For 7 crystals that contain nickel, the following table gives the heat capacity at 300 K, elastic constant C33 and minimum optical phonon frequency as calculated with PBEsol in Quantum ESPRESSO. The mean atomic mass is included for reference and follows from the formula alone.

```
crystal,structure,isobaric heat capacity at 300 K (J/(K·mol of atoms)),mean atomic mass (u),C33 (GPa),min. optical phonon at Γ (cm⁻¹)
ZnNiAu2,P4/mmm,25.12,130,205.3,71.52
NiCu2Hg,P4/mmm,24.83,97,210.3,105.62
NiCu,P4/mmm,24.30,61,257.1,202.39
Al2NiRh,P4/mmm,22.98,54,244.6,154.34
Al2NiRu,P4/mmm,22.60,53,337.6,166.91
Ni2Si,I4/mmm,22.29,48,208.7,219.95
K2NiCl4,P4/mmm,24.69,40,26.8,82.38
```

If you sort the crystals by heat capacity at 300 K, the minimum optical phonon frequency generally falls as you go, if not at every single step. Not all crystals follow this pattern. The heat capacity at 300 K is higher for NiCu2Hg (24.83 J/(K·mol of atoms)) than for K2NiCl4 (24.69 J/(K·mol of atoms)), whereas the minimum optical phonon frequency of NiCu2Hg (105.62 cm⁻¹) is higher than that of K2NiCl4 (82.38 cm⁻¹). Looking down the heat capacity at 300 K column, the largest value belongs to ZnNiAu2 (25.12 J/(K·mol of atoms)) and the smallest to Ni2Si (22.29 J/(K·mol of atoms)).